Numerical results for crystals that contain aluminium: bulk modulus and density of states near the Fermi level

The following table holds the bulk modulus and density of states near the Fermi level of 6 crystals that contain aluminium. The values come from calculations in Quantum ESPRESSO with AM05. The mean atomic mass is taken from the formula, not calculated.

| crystal | mean atomic mass (u) | bulk modulus (GPa) | DOS within 0.2 eV of the Fermi level (states/eV per atom) |
|---|---|---|---|
| Li2AlPt (F-43m) | 59.0 | 91 | 0.338 |
| Li2AlPd (F-43m) | 36.8 | 74 | 0.365 |
| Al2Pt (antifluorite) | 83.0 | 140 | 0.391 |
| AlCo (CsCl type) | 43.0 | 196 | 0.407 |
| AlNi (CsCl type) | 42.8 | 176 | 0.410 |
| AlRu (CsCl type) | 64.0 | 223 | 0.774 |

Crystals with a higher bulk modulus tend to have a higher density of states near the Fermi level. Li2AlPt and Li2AlPd depart from this tendency. The bulk modulus of Li2AlPt is higher (91 GPa against 74 GPa), but its density of states near the Fermi level is lower (0.338 states/eV per atom against 0.365 states/eV per atom). The bulk modulus ranges from 74 GPa for Li2AlPd to 223 GPa for AlRu.